Listed here are 12 point defects in crystals that contain gallium with their maximum gap near the Fermi level and maximum atomic spin moment, all calculated at the HSE06@PBE level using GPAW 26.7.0. Before the calculations, the structures were relaxed using PBEsol.

```
crystal     crystal structure                                                                        defect  max. gap near the Fermi level (eV)  max. spin moment of an atom (μB)
Ga3InO6                    Cm                                                                       16.7% N                                2.36                               0.3
Al2GaInO6                  Cm                                                     N-doped, cell of 30 atoms                                2.21                               0.2
MgGa2GeN4                 I-4                                                  Mg vacancy, cell of 31 atoms                                0.95                               0.2
Al2GaN3                Cmc2_1                                     N vacancy (site 2 of 3), cell of 47 atoms                                2.72                               0.1
GaInSeS                     –                                             As-doped, sheet, cell of 36 atoms                                1.33                               0.2
GaInAg2Se4                 C2  Se-on-In antisite, +2.4% biaxial strain in the (110) plane, cell of 32 atoms                                0.52                               0.1
GaAgO2                   R-3m                                              O interstitial, cell of 29 atoms                                1.33                               0.4
Al3GaIn2N6                 Cm                                                     C-doped, cell of 36 atoms                                1.51                               0.2
Ga2TeS2                I4_1md                                           Ga-on-Te antisite, cell of 30 atoms                                0.75                               0.2
Al2Ga2InN5                 Cm                                    Al vacancy (site 2 of 2), cell of 29 atoms                                0.98                               0.3
GaAlN2                     Cm                                    Ga vacancy (site 3 of 3), cell of 35 atoms                                2.15                               0.2
GaAl3N4                 P-43m                                                  Ga vacancy, cell of 31 atoms                                2.55                               0.2
```

We see no obvious link between maximum gap near the Fermi level and maximum atomic spin moment in this set. Splitting the table, the 6 crystals that contain aluminium give a mean maximum gap near the Fermi level of 2.02 eV, the remainder 1.21 eV.